Change in volume per atom and distance to the site's neighbours, calculated with PBEsol in VASP 6.6.1, for 7 point defects in crystals that contain nitrogen. Values are below.

```
crystal	crystal structure	defect	change in volume (%)	mean distance to neighbours (Å)
Al3InN4	P-43m	As-doped, cell of 32 atoms	4.91	2.32
AlGaPN	P3m1	Pb-doped, cell of 32 atoms	3.87	2.42
ZrTi4N5	R-3m	20% B	3.58	2.20
GaIn3N4	P3m1	25% C	1.38	2.19
Y6ScAlN8	C2/m	6.25% C	1.24	2.39
AlN	rock salt	3.7% C	0.64	2.03
GaIn2N3	P6_3mc	5.56% C	0.45	2.08
```

Change in volume per atom runs from 0.45 % for GaIn2N3 with 5.56% C up to 4.91 % for As-doped Al3InN4. Sorting by distance to the site's neighbours roughly sorts by change in volume per atom too. A larger distance to the site's neighbours mostly goes with a larger change in volume per atom. Compare Y6ScAlN8 with 6.25% C and ZrTi4N5 with 20% B. Y6ScAlN8 with 6.25% C has the larger distance to the site's neighbours, 2.39 Å against 2.20 Å. But its change in volume per atom is smaller, 1.24 % against 3.58 %. ZrTi4N5 with 20% B and GaIn3N4 with 25% C have nearly the same distance to the site's neighbours (2.20 Å and 2.19 Å). Their changes in volume per atom differ clearly: 3.58 % and 1.38 %.